The table lists the electron affinity, surface energy, ionisation energy and minimum direct gap of 8 films that contain germanium. All values were calculated with r2SCAN in GPAW 26.7.0.

| crystal | crystal structure | film | electron affinity (eV) | surface energy (J/m²) | ionisation energy (eV) | minimum direct gap (eV) |
|---|---|---|---|---|---|---|
| MgGeP2(110) | I-42d | 4.1 Å | 4.247 | 0.7 | 5.877 | 1.689 |
| CdGeAs2(110) | I-42d | 8.6 Å | 4.407 | 0.6 | 5.222 | 1.024 |
| SiGeO4(010) | Cmmm | 6.1 Å | 5.067 | 1.0 | 8.329 | 3.261 |
| ZnCu2GeSe2S2(110) | Pmn2_1 | 10.0 Å | 3.767 | 0.3 | 5.033 | 1.266 |
| GeSnO4(100) | P-42_1m | 6.9 Å | 5.997 | 1.3 | 8.370 | 2.373 |
| GeO2(001) | P4_12_12 | 5.4 Å | 5.602 | 1.7 | 8.388 | 2.792 |
| Mg2Ge(110) | antifluorite | 9.0 Å | 3.315 | 0.9 | 3.930 | 0.615 |
| Ge2SiN4(010) | P2_1/m | 6.0 Å | 4.615 | 2.4 | 6.392 | 1.777 |

In most cases, the crystal with the higher ionisation energy also has the higher surface energy. CdGeAs2(110) and Mg2Ge(110) form an exception. CdGeAs2(110) has the higher ionisation energy of the two, with 5.222 eV against 3.930 eV. Its surface energy, however, is lower, with 0.6 J/m² against 0.9 J/m².